# Calculated minimum optical phonon frequency and mean nearest-neighbour distance for crystals of space group Fm-3m

For 10 crystals of space group Fm-3m, the table gives the minimum optical phonon frequency and mean nearest-neighbour distance as calculated in VASP 6.6.1 at the r2SCAN level. The mean atomic mass was obtained from the formula and is not an output of the runs.

<table>
<tr><th>crystal</th><th>mean atomic mass (u)</th><th>min. optical phonon at Γ (cm⁻¹)</th><th>mean nearest-neighbour distance (Å)</th></tr>
<tr><td>Sr2ZrPbO6</td><td>57</td><td>-186.5</td><td>2.25</td></tr>
<tr><td>Cs2RbYF6</td><td>55</td><td>-72.0</td><td>2.46</td></tr>
<tr><td>YCd3</td><td>107</td><td>96.0</td><td>3.09</td></tr>
<tr><td>LaSc3</td><td>68</td><td>105.5</td><td>3.30</td></tr>
<tr><td>Ba2TaFeO6</td><td>61</td><td>126.0</td><td>2.18</td></tr>
<tr><td>Ba2TaGaO6</td><td>62</td><td>131.6</td><td>2.18</td></tr>
<tr><td>Cu3Ir</td><td>96</td><td>146.2</td><td>2.52</td></tr>
<tr><td>Fe3Sn</td><td>72</td><td>174.5</td><td>2.61</td></tr>
<tr><td>GaFe3</td><td>59</td><td>181.4</td><td>2.51</td></tr>
<tr><td>Li3Pb</td><td>57</td><td>194.4</td><td>2.90</td></tr>
</table>

The minimum optical phonon frequency ranges from -186.5 cm⁻¹ for Sr2ZrPbO6 to 194.4 cm⁻¹ for Li3Pb. Sorting the rows by minimum optical phonon frequency leaves the mean nearest-neighbour distance without any recognisable pattern.

The table lists imaginary phonon frequencies as negative numbers. Where one appears, the structure is not stable in this form.